## Crystals that contain oxygen and their calculated band gap and density

For 7 crystals that contain oxygen, the table gives the band gap and density as obtained from r2SCAN calculations carried out with the unnamed code. Unlike the other columns, the mean atomic mass needs no calculation. It is fixed by the formula alone.

```
crystal   structure  band gap (eV)  mean atomic mass (u)  density (g/cm³)
Hf6O          P-31c           0.00                 155.3           13.278
CaCo2O6       P-31m           0.00                  28.2            4.189
HfSiO4         Cmmm           2.42                  45.1            7.387
LaVO4        I4_1/a           3.51                  42.3            5.219
ZnAl2O4      spinel           4.77                  26.2            4.619
YScO3          Pnma           5.06                  36.4            4.931
YAlSi2O7         C2           5.62                  25.8            3.927
```

- The density ranges from 3.927 g/cm³ for YAlSi2O7 to 13.278 g/cm³ for Hf6O.
- Crystals with a higher density tend to have a higher mean atomic mass as well, although the trend is not without exceptions.
- ZnAl2O4 and CaCo2O6 go against this trend. ZnAl2O4 has the higher density of the two (4.619 g/cm³ against 4.189 g/cm³), yet its mean atomic mass, 26.2 u, is lower than that of CaCo2O6, 28.2 u.
- For CaCo2O6 the mean atomic mass is the larger, yet its density is the lower. This follows from the room its atoms occupy, with a volume per atom of 11.185 Å³ compared with 9.415 Å³ for ZnAl2O4. Dividing mass by volume, the larger volume outweighs the larger mass.